## Crystals of space group Cm that contain oxygen: band gap, formation energy and mean nearest-neighbour distance

The table holds 7 crystals of space group Cm that contain oxygen with their band gap, formation energy and mean nearest-neighbour distance, all calculated with PBE+D3(BJ) using CP2K.

| crystal | band gap (eV) | formation energy (eV/atom) | mean nearest-neighbour distance (Å) |
|---|---|---|---|
| AlGaIn2O6 | 1.579 | -1.89 | 1.943 |
| MgZn2CdO4 | 0.720 | -1.59 | 2.018 |
| AlGa3O6 | 2.511 | -2.14 | 1.849 |
| SrCaSnPbO6 | 1.085 | -2.02 | 2.162 |
| ZnSiO3 | 0.983 | -1.99 | 1.746 |
| MgZn3CdO5 | 0.717 | -1.54 | 2.010 |
| Ga3InO6 | 1.328 | -1.70 | 1.933 |

I get the smallest band gap for MgZn3CdO5 (0.717 eV) and the largest band gap for AlGa3O6 (2.511 eV). I see a tendency for the band gap to be smaller where the formation energy is higher.

One exception is AlGaIn2O6: its formation energy is higher than that of SrCaSnPbO6 (-1.89 eV/atom against -2.02 eV/atom), yet its band gap is larger (1.579 eV against 1.085 eV). I split the table: the 3 crystals that contain gallium average 1.806 eV in band gap, the remaining ones 0.876 eV.